## Computed density of states near the Fermi level, formation energy and mean nearest-neighbour distance for crystals that contain carbon

All values in the table were calculated with r2SCAN using VASP 6.6.1. They cover the density of states near the Fermi level, formation energy and mean nearest-neighbour distance of 6 crystals that contain carbon.

| crystal | structure | DOS within 0.2 eV of the Fermi level (states/eV per atom) | formation energy (eV/atom) | mean nearest-neighbour distance (Å) |
|---|---|---|---|---|
| NbVCN | P3m1 | 0.508 | -0.875 | 2.1163 |
| HfTiC | Cmmm | 0.535 | -0.771 | 2.1757 |
| V2SiC | R-3m | 0.946 | -0.483 | 2.1654 |
| SrHfB2C2 | P-3m1 | 0.162 | -0.204 | 2.0284 |
| SrCu4CS | P-6m2 | 0.211 | 0.423 | 2.0948 |
| SiSn2C | P-4m2 | 0.071 | 0.654 | 2.3476 |

- Across the table, the density of states near the Fermi level largely falls as the formation energy rises.
- Compare V2SiC and NbVCN: formation energy -0.483 eV/atom and -0.875 eV/atom, density of states near the Fermi level 0.946 states/eV per atom and 0.508 states/eV per atom. Despite the higher formation energy, V2SiC has the higher density of states near the Fermi level.
- The highest formation energy belongs to SiSn2C and the lowest formation energy to NbVCN.

Some of the crystals exist only on paper. The calculations do not settle which can be made.